Values of density, shear modulus and elastic constant C44 are given for 14 crystals that contain oxygen. They were obtained from LDA calculations run in GPAW.

```
crystal	structure	density (g/cm³)	shear modulus (GPa)	C44 (GPa)
ScAlO3	R32	4.077	112.4	111.9
Sc2SeO2	I-4m2	4.345	29.8	15.2
CaGeO3	cubic perovskite	5.220	138.9	140.5
SrO	rock salt	5.264	63.7	55.7
SrTiO3	cubic perovskite	5.293	124.5	117.9
SrGeO3	cubic perovskite	6.426	141.6	155.9
ZrO2	fluorite	6.521	120.2	73.5
InCuO2	R-3m	6.622	38.8	17.9
InAsO4	I4_1/a	6.647	57.4	41.4
CdO	wurtzite	6.916	15.1	17.6
Ba2ZrSnO6	Fm-3m	6.957	102.8	97.0
WO3	ReO3 type	7.221	136.0	71.8
BaTaNO2	P4/mmm	9.071	140.5	128.5
HfO2	rutile	9.573	107.3	106.6
```

- A higher elastic constant C44 mostly goes with a higher shear modulus in these crystals.
- The trend does not hold for ScAlO3 relative to WO3: elastic constant C44 111.9 GPa against 71.8 GPa, shear modulus 112.4 GPa against 136.0 GPa. The crystal with the higher elastic constant C44 thus has the lower shear modulus.
- Another exception concerns HfO2 and ZrO2. Although HfO2 has a higher elastic constant C44 than ZrO2 (106.6 GPa against 73.5 GPa), its shear modulus is lower: 107.3 GPa against 120.2 GPa.
- SrGeO3 has the highest shear modulus in the table, 141.6 GPa. The lowest is that of CdO, 15.1 GPa.